**Data set of crystals that contain iridium: bulk modulus and Young's modulus**

The table below gives bulk modulus and Young's modulus for 10 crystals that contain iridium, calculated with LDA using Quantum ESPRESSO 7.5. Not every crystal here is known to be makeable. These calculations cannot show that, and some of the entries exist only on paper.

| crystal | structure | bulk modulus (GPa) | Young's modulus (GPa) |
|---|---|---|---|
| LiIn2Ir | Heusler | 131.4 | 122 |
| ZrMnIrGe | F-43m | 230.8 | 210 |
| HfMnIrGe | F-43m | 238.2 | 215 |
| Nb6IrSn | Pm-3 | 214.1 | 228 |
| AlIr | CsCl type | 260.7 | 269 |
| PtIrSi | half-Heusler | 274.1 | 272 |
| TiMnIrGe | F-43m | 259.8 | 287 |
| TiIr3 | Cu3Au type | 345.9 | 492 |
| RhIr | P4/mmm | 364.5 | 542 |
| NbIr3 | Cu3Au type | 364.7 | 571 |

The highest Young's modulus here is that of NbIr3, 571 GPa, and the lowest is that of LiIn2Ir, 122 GPa. As a rule, the bulk modulus is higher where the Young's modulus is higher. This is a tendency, not a strict law. Compare Nb6IrSn with ZrMnIrGe. Although Nb6IrSn has the higher Young's modulus (228 GPa, against 210 GPa), its bulk modulus of 214.1 GPa is lower than the 230.8 GPa of ZrMnIrGe. Take the series TiMnIrGe 287 GPa, ZrMnIrGe 210 GPa, HfMnIrGe 215 GPa. One element moves down its group at each step, yet the Young's modulus does not change in one direction throughout.